This section reports calculated maximum zone-centre phonon frequency without LO shift, longitudinal speed of sound, Debye temperature and lattice parameter a for 11 crystals of the CsCl type. All values come from MACE-MPA-0 calculations carried out in MACE.

```
crystal  max. phonon at Γ, no LO shift (cm⁻¹)  longitudinal speed of sound (km/s)  elastic Debye temperature (K)   a (Å)
LuHg                                    60.53                                2.94                          175.5  3.6467
LaZn                                   108.21                                3.39                          206.2  3.7634
InPd                                   131.45                                3.64                          195.5  3.2918
LiPd                                   350.53                                3.84                          294.4  2.9976
MgAg                                   185.50                                3.87                          250.3  3.3320
LaMg                                   199.06                                3.98                          240.5  3.9646
TaNb                                   182.18                                4.02                          163.7  3.3182
TiMo                                   217.95                                4.35                          166.2  3.1660
YRh                                    138.56                                4.52                          274.1  3.4397
AlPd                                   210.16                                5.15                          319.1  3.0619
TiRu                                   209.11                                6.58                          472.3  3.0768
```

The lattice parameter a and the maximum zone-centre phonon frequency without LO shift broadly move in opposite directions: entries whose lattice parameter a is larger mostly have a maximum zone-centre phonon frequency without LO shift that is lower. One departure from the trend involves LaMg and InPd. The lattice parameter a is 3.9646 Å for LaMg and 3.2918 Å for InPd, whereas the maximum zone-centre phonon frequency without LO shift is 199.06 cm⁻¹ and 131.45 cm⁻¹ respectively, so the maximum zone-centre phonon frequency without LO shift of LaMg is higher despite its larger lattice parameter a. Averaged over the 3 crystals that contain palladium, the maximum zone-centre phonon frequency without LO shift is 230.71 cm⁻¹. For the remaining crystals the average is 162.64 cm⁻¹. At 350.53 cm⁻¹, the maximum zone-centre phonon frequency without LO shift of LiPd exceeds that of every other entry, and at 60.53 cm⁻¹, the maximum zone-centre phonon frequency without LO shift of LuHg is below all the rest.